We consider here 9 boron interstitials, whose defect formation energy and maximum shift of a host atom were computed with PET-OMAD-S in UPET 0.3.1 and are listed in the table that follows.

```
crystal     crystal structure                            defect  defect formation energy (eV)  max. shift of a host atom (Å)
TiCo2NiSi5               Imm2  B interstitial, cell of 37 atoms                          0.86                          2.665
Ti                        fcc  B interstitial, cell of 28 atoms                         -0.25                          0.123
PdPtSi2                Pmc2_1  B interstitial, cell of 33 atoms                          2.45                          1.140
Al12Mo                   Im-3  B interstitial, cell of 27 atoms                          0.80                          0.188
Pd                        fcc  B interstitial, cell of 28 atoms                         -1.00                          0.081
Ru                        fcc  B interstitial, cell of 37 atoms                         -0.08                          0.143
IrO2                 P4_2/mnm  B interstitial, cell of 25 atoms                          0.10                          0.311
In3Ni2                  P-3m1  B interstitial, cell of 31 atoms                          2.81                          0.336
LiPdPt6                P4/mmm  B interstitial, cell of 33 atoms                         -0.28                          0.142
```

The defect formation energy is highest for the B interstitial in In3Ni2, with 2.81 eV, and lowest for the B interstitial in Pd, with -1.00 eV. The maximum shift of a host atom and the defect formation energy broadly rise together: where the one is larger, the other is usually higher as well. The tendency does not hold for the B interstitial in TiCo2NiSi5 and the B interstitial in In3Ni2. Although the maximum shift of a host atom of the B interstitial in TiCo2NiSi5 is larger (2.665 Å as against 0.336 Å), its defect formation energy of 0.86 eV is lower than the 2.81 eV of the B interstitial in In3Ni2.